**Calculated outward shift of the neighbours and maximum shift of a host atom of point defects in crystals that contain arsenic**

In this exercise we examine 13 point defects in crystals that contain arsenic. The table reports their outward shift of the neighbours and maximum shift of a host atom, each calculated with GFN1-xTB as implemented in tblite.

| crystal | crystal structure | defect | mean outward shift of neighbours (Å) | max. shift of a host atom (Å) |
|---|---|---|---|---|
| GaAs | zinc blende | As-on-Ga antisite, cell of 32 atoms | 0.17 | 0.170 |
| Al2Ga3SbAs4 | R3m | Sb-on-As antisite (site 4 of 4), cell of 30 atoms | 0.14 | 0.172 |
| Al4Ga2As5P | Cm | As-on-Al antisite (site 4 of 4), cell of 36 atoms | 0.10 | 0.401 |
| Ga5SbAs4 | Cm | As-on-Ga antisite (site 5 of 5), cell of 30 atoms | 0.08 | 0.381 |
| Al5GaAs3P3 | P3m1 | As-on-P antisite (site 3 of 3), cell of 48 atoms | 0.05 | 0.067 |
| Al2Ga2As3P | Cm | As-on-P antisite, cell of 32 atoms | 0.05 | 0.064 |
| Al4InAs3P2 | R3m | As-on-P antisite (next to 3 Al and 1 In), cell of 30 atoms | 0.05 | 0.054 |
| AlGa2As2P | Pm | As-on-P antisite (next to 3 Al and 1 Ga), cell of 24 atoms | 0.04 | 0.052 |
| B6AsP5 | Cm | As-on-P antisite (site 5 of 5), cell of 36 atoms | 0.04 | 0.046 |
| Al2Ga4As3P3 | Cm | Ga vacancy (site 1 of 4), cell of 35 atoms | -0.13 | 0.156 |
| Al3Ga3SbAs5 | P3m1 | As-on-Sb antisite, cell of 48 atoms | -0.13 | 0.180 |
| AlGa4As5 | R3m | As vacancy (site 2 of 5), cell of 29 atoms | -0.34 | 0.782 |
| In3AsP2 | Imm2 | As vacancy, cell of 29 atoms | -0.47 | 0.676 |

The outward shift of the neighbours ranges from -0.47 Å for the As vacancy in In3AsP2 to 0.17 Å for the As-on-Ga antisite in GaAs. No consistent connection between the outward shift of the neighbours and the maximum shift of a host atom can be discerned in these data.